This table holds maximum gap near the Fermi level and maximum atomic spin moment for 12 point defects in crystals that contain oxygen. The calculations used HSE06 as implemented in the unnamed code.

| crystal | crystal structure | defect | max. gap near the Fermi level (eV) | max. spin moment of an atom (μB) |
|---|---|---|---|---|
| BaTiO3 | R3m | Ge-doped, cell of 35 atoms | 1.744 | 0.677 |
| NiO | R-3m | S-doped, cell of 28 atoms | 4.068 | 1.705 |
| In2O3 | R-3c | V-doped, cell of 40 atoms | 1.464 | 1.686 |
| SrSiO3 | cubic perovskite | H-doped, cell of 40 atoms | 2.972 | 0.159 |
| TiO2 | Pnma | 6.25% Sb | 2.982 | 0.346 |
| LaAsO4 | I4_1/a | Ge-doped, cell of 24 atoms | 5.388 | 0.240 |
| HfO2 | P4_2/nmc | 25% Co | 2.279 | 3.288 |
| Si2N2O | Cmc2_1 | Mn-doped, cell of 40 atoms | 2.312 | 2.590 |
| MgMoO4 | C2/m | Ta-doped, cell of 24 atoms | 3.535 | 0.423 |
| LiH3C3N3ClO3 | R3m | Se-doped, cell of 56 atoms | 2.694 | 0.435 |
| HfNb3O6 | R-3 | As-doped, cell of 40 atoms | 0.934 | 0.206 |
| SrTiO3 | I4/mcm | K-doped, cell of 40 atoms | 1.866 | 0.425 |

The maximum gap near the Fermi level is largest for Ge-doped LaAsO4, with 5.388 eV, and smallest for As-doped HfNb3O6, with 0.934 eV. The maximum gap near the Fermi level and the maximum atomic spin moment show no clear relation in this table.